### Table of transverse speed of sound, volume per atom, elastic constant C13 and longitudinal speed of sound: crystals of space group P4/mmm

For this sheet I ran PBEsol calculations in CP2K on 10 crystals of space group P4/mmm. The table gives the resulting transverse speed of sound, volume per atom, elastic constant C13 and longitudinal speed of sound.

| crystal | transverse speed of sound (km/s) | volume per atom (Å³) | C13 (GPa) | longitudinal speed of sound (km/s) |
|---|---|---|---|---|
| ScAlN2 | 6.5 | 10.00 | 131.41 | 10.513 |
| NbCo2Ru | 3.7 | 12.51 | 205.07 | 6.707 |
| NiIrSi4 | 2.8 | 14.22 | 157.00 | 5.964 |
| TaPbNO2 | 3.3 | 13.25 | 118.27 | 5.817 |
| NbRu | 2.4 | 15.64 | 206.14 | 5.719 |
| ScAlAs2 | 3.0 | 19.66 | 38.49 | 5.528 |
| BaTaAsO2 | 3.1 | 17.85 | 37.89 | 5.377 |
| HfAl | 2.7 | 18.51 | 84.18 | 4.679 |
| AuPd2Sn | 1.7 | 16.89 | 145.02 | 4.022 |
| AuSn | 0.8 | 21.85 | 84.98 | 2.876 |

Among these crystals, the volume per atom of AuSn is largest, at 21.85 Å³, while that of ScAlN2 is smallest, at 10.00 Å³. The longitudinal speed of sound and the volume per atom tend to move in opposite directions: where the longitudinal speed of sound is higher, the volume per atom is mostly smaller. Not every pair follows this. For ScAlAs2 the longitudinal speed of sound is 5.528 km/s and for AuPd2Sn it is 4.022 km/s, so ScAlAs2 has the higher longitudinal speed of sound, yet the volume per atom of ScAlAs2, 19.66 Å³, is larger than that of AuPd2Sn, 16.89 Å³.